For 8 crystals of space group C2/c, the minimum direct gap and volume per atom were calculated with LDA using CP2K, and the results are collected in the table below. Unlike the other columns, the mean atomic mass requires no calculation, as it is fixed by the formula. Slightly smaller volumes than measured are usual for LDA, and the densities are correspondingly a little too high.

\begin{tabular}{lrrr}
\hline
crystal & minimum direct gap (eV) & mean atomic mass (u) & volume per atom (Å³) \\
\hline
BiSbN2F2 & 1.829 & 66.1 & 14.4 \\
Na3BS3 & 2.466 & 25.1 & 19.3 \\
BiO2 & 1.158 & 80.3 & 13.9 \\
NiP2 & 0.234 & 40.2 & 13.8 \\
SnO2 & 1.307 & 50.2 & 15.6 \\
CO2 & 7.289 & 14.7 & 7.4 \\
CaTiSiO5 & 3.159 & 24.5 & 11.1 \\
Al2Ge2O7 & 3.913 & 28.3 & 11.1 \\
\hline
\end{tabular}

There is a broad tendency for a larger minimum direct gap to go with a lower mean atomic mass. BiSbN2F2 and NiP2 go against this tendency. BiSbN2F2 has the larger minimum direct gap (1.829 eV against 0.234 eV), yet its mean atomic mass is higher (66.1 u against 40.2 u).

At 7.289 eV, the minimum direct gap of CO2 is the largest in the set. At the other end, NiP2 has a minimum direct gap of 0.234 eV. For the 5 entries that contain oxygen, the mean minimum direct gap comes to 3.365 eV. For all other entries it is 1.510 eV.